## A look at the volume per atom and effective electron mass of crystals that contain zinc

I ran PBEsol calculations in GPAW for 13 crystals that contain zinc, and the table collects the resulting volume per atom and effective electron mass. The mean atomic mass is not a result of the calculations. I read it off the formula.

```
crystal,volume per atom (Å³),mean atomic mass (u),electron mass (mₑ)
CaZnHgTe3 (P3m1),34.5,114.81,0.06
MgZnCd2Te4 (P-42m),32.1,103.11,0.09
Mg2Zn4Te3Se3 (P3m1),26.5,77.49,0.13
MgZnCdO3 (Cm),13.1,41.68,0.18
MgZnSn2O6 (R3),11.4,42.31,0.24
MgZnO2 (R3m),11.9,30.42,0.24
Mg3ZnSn2O8 (R-3m),11.3,35.98,0.24
Na2ZnPbO4 (C222_1),15.6,47.82,0.29
HfZn2GeO6 (R3),10.5,47.79,0.30
MgZnAl4O8 (F-43m),9.6,23.26,0.36
MgZnSi2O6 (C2/c),11.0,24.18,0.44
Ca2ZnH6 (I4/mmm),9.7,16.84,0.45
ZnSiO3 (Ibam),14.2,28.29,0.46
```

The effective electron masses range from 0.06 mₑ for CaZnHgTe3 up to 0.46 mₑ for ZnSiO3. I see a general tendency for the effective electron mass to be smaller when the mean atomic mass is higher. It is a tendency, not a law. The tendency does not hold for Na2ZnPbO4 compared with MgZnCdO3. Although the mean atomic mass of Na2ZnPbO4 is higher (47.82 u against 41.68 u), its effective electron mass, 0.29 mₑ, is larger than the 0.18 mₑ of MgZnCdO3. Averaging the effective electron mass gives 0.09 mₑ for the 3 crystals that contain tellurium and 0.32 mₑ for all the others.